**Minimum direct gaps of crystals that contain oxygen: calculated values**

For 10 crystals that contain oxygen, the minimum direct gaps were computed at the GLLB-SC level with GPAW. The values are given in the table. Structural relaxation had been performed beforehand with PBEsol. The column for mean atomic mass followed from the composition alone and did not depend on the calculations.

| crystal | minimum direct gap (eV) | mean atomic mass (u) |
|---|---|---|
| HfSiO4 (I4_1/amd) | 9.0 | 45.10 |
| Al2Si2O7 (C2/c) | 8.9 | 20.19 |
| YScAl2O6 (R32) | 7.0 | 28.38 |
| BaHf2PbO6 (P4/mmm) | 6.3 | 79.75 |
| Sr2TaAlO6 (I4/m) | 6.2 | 47.92 |
| TiSi3O8 (C222) | 5.4 | 21.68 |
| Hf2TiSiO8 (Cmm2) | 4.3 | 46.74 |
| BaSrTi2O6 (I4mm) | 3.9 | 41.67 |
| Cu2O (Pn-3m) | 1.2 | 47.70 |
| GaCuO2 (Pna2_1) | 1.0 | 41.32 |

No clear relation between the minimum direct gap and the mean atomic mass was found in this table. The mean atomic mass of HfSiO4 (45.10 u) and that of Al2Si2O7 (20.19 u) differed clearly, although their minimum direct gap was nearly the same, at 9.0 eV and 8.9 eV.

It should be kept in mind that such calculations did not determine whether each of these crystals can be made, as some are purely hypothetical.